This table covers 6 films with (0001) faces that contain oxygen and gives minimum direct gap, electron affinity and ionisation energy for each. The values come from PBE+D3(BJ) calculations run in CP2K. Before these calculations, each structure was relaxed with PBEsol.

```
crystal       crystal structure    film  minimum direct gap (eV)  electron affinity (eV)  ionisation energy (eV)
Al2O3(0001)                R-3c   8.7 Å                     4.93                     1.9                    6.78
Ga2O3(0001)                R-3c   9.0 Å                     2.95                     4.1                    7.00
SiO2(0001)               P3_221   5.5 Å                     3.62                     4.8                    8.32
Ga3NO3(0001)             P6_3/m   7.8 Å                     0.77                     4.6                    5.32
GaInO3(0001)                R-3  14.1 Å                     1.78                     4.5                    6.25
Lu2O3(0001)               P-3m1   5.7 Å                     3.69                     3.1                    6.48
```

No crystal in the table exceeds SiO2(0001) in electron affinity, at 4.8 eV. None falls below Al2O3(0001), at 1.9 eV. Crystals with a larger minimum direct gap tend to have a smaller electron affinity. SiO2(0001) and GaInO3(0001) go against this. SiO2(0001) has the larger minimum direct gap (3.62 eV against 1.78 eV) but the larger electron affinity (4.8 eV against 4.5 eV). Of the crystals, 3 contain gallium. Their mean electron affinity is 4.4 eV, against 3.3 eV for the others.